**Computed work function and density of states near the Fermi level, films that contain lanthanum**

The table below gives calculated work function and density of states near the Fermi level for 13 films that contain lanthanum, obtained with PBEsol as implemented in GPAW 26.7.0.

| crystal | crystal structure | film | work function (eV) | DOS within 0.2 eV of the Fermi level (states/eV per atom) |
|---|---|---|---|---|
| LaB6(110) | Pm-3m | 8.8 Å | 5.022 | 0.30 |
| LaAu3(0001) | – | 7 Å, La at the surface | 3.766 | 0.34 |
| Sr3La2Si10(11-20) | – | 10 Å, La at the surface | 3.873 | 0.42 |
| LaCu2Si2(100) | I4/mmm | 4.1 Å | 3.801 | 0.43 |
| LaCu2Ge2(100) | I4/mmm | 8.4 Å | 3.980 | 0.50 |
| LaIn3(111) | Cu3Au type | 10.9 Å | 3.579 | 0.54 |
| La3InCu6Au2(110) | – | 7 Å, Au at the surface | 3.107 | 0.62 |
| LaInCu2(110) | – | 7 Å, In at the surface | 3.236 | 0.63 |
| LaLuSe2(110) | – | 8 Å, Lu at the surface | 3.400 | 0.65 |
| LaFeGe3(100) | I4mm | 6.5 Å | 4.009 | 0.80 |
| LaScAu2(110) | – | 10 Å, Sc at the surface | 3.498 | 0.92 |
| LaLu(11-20) | – | 11 Å, La at the surface | 2.918 | 1.69 |
| LaY2(11-20) | P-6m2 | 5.4 Å | 2.919 | 2.03 |

As a rule, though not without exception, a higher density of states near the Fermi level is accompanied by a smaller work function in this set. LaFeGe3(100) and LaAu3(0001) go against this tendency. The density of states near the Fermi level of LaFeGe3(100) is higher (0.80 states/eV per atom compared with 0.34 states/eV per atom), but its work function, at 4.009 eV, is larger than the 3.766 eV of LaAu3(0001). The same holds for LaScAu2(110) compared with La3InCu6Au2(110): although the density of states near the Fermi level of LaScAu2(110) (0.92 states/eV per atom) is higher than that of La3InCu6Au2(110) (0.62 states/eV per atom), the work function of LaScAu2(110) is larger, at 3.498 eV against 3.107 eV. At 5.022 eV, the work function of LaB6(110) is the largest in the table, whereas that of LaLu(11-20), at 2.918 eV, is the smallest.